**Crystals that contain arsenic: calculated density and maximum zone-centre phonon frequency without LO shift**

The table gives the density and maximum zone-centre phonon frequency without LO shift of 14 crystals that contain arsenic, all of which I computed at the PBEsol level using the unnamed code.

| crystal | density (g/cm³) | max. phonon at Γ, no LO shift (cm⁻¹) |
|---|---|---|
| BAs (zinc blende) | 5.3 | 690.2 |
| Si3As4 (P6_3/m) | 3.7 | 405.7 |
| CeGaNi2As (I4mm) | 8.3 | 257.9 |
| BaNi2As2 (I4/mmm) | 7.0 | 249.8 |
| PtSbAs (P2_13) | 10.8 | 239.1 |
| La3PbAs3S (P-6m2) | 5.6 | 284.4 |
| Al2Ga3As5 (Imm2) | 4.7 | 359.4 |
| Ga4InAs5 (R3m) | 5.4 | 268.7 |
| In3SbAs2 (P3m1) | 5.6 | 207.6 |
| Al5InAs6 (P31m) | 4.1 | 356.9 |
| AlGa2In3As6 (C2) | 5.2 | 331.7 |
| In6SbAs4P (P3m1) | 5.5 | 298.6 |
| CaAsCN (R3m) | 2.9 | 1790.3 |
| Ba2InAsO6 (P4/mmm) | 6.9 | 717.6 |

Across the table, the density and the maximum zone-centre phonon frequency without LO shift broadly move in opposite directions. An exception is found for Ba2InAsO6 and AlGa2In3As6: the density of Ba2InAsO6 is higher (6.9 g/cm³ against 5.2 g/cm³), yet its maximum zone-centre phonon frequency without LO shift is higher (717.6 cm⁻¹ against 331.7 cm⁻¹). BAs and Al5InAs6 form a further counterexample. Here BAs has the higher density, 5.3 g/cm³ compared with 4.1 g/cm³ for Al5InAs6, whereas its maximum zone-centre phonon frequency without LO shift, 690.2 cm⁻¹, is higher than the 356.9 cm⁻¹ found for Al5InAs6. I find a mean density of 7.3 g/cm³ for the 3 crystals that contain antimony, and of 5.4 g/cm³ for all others.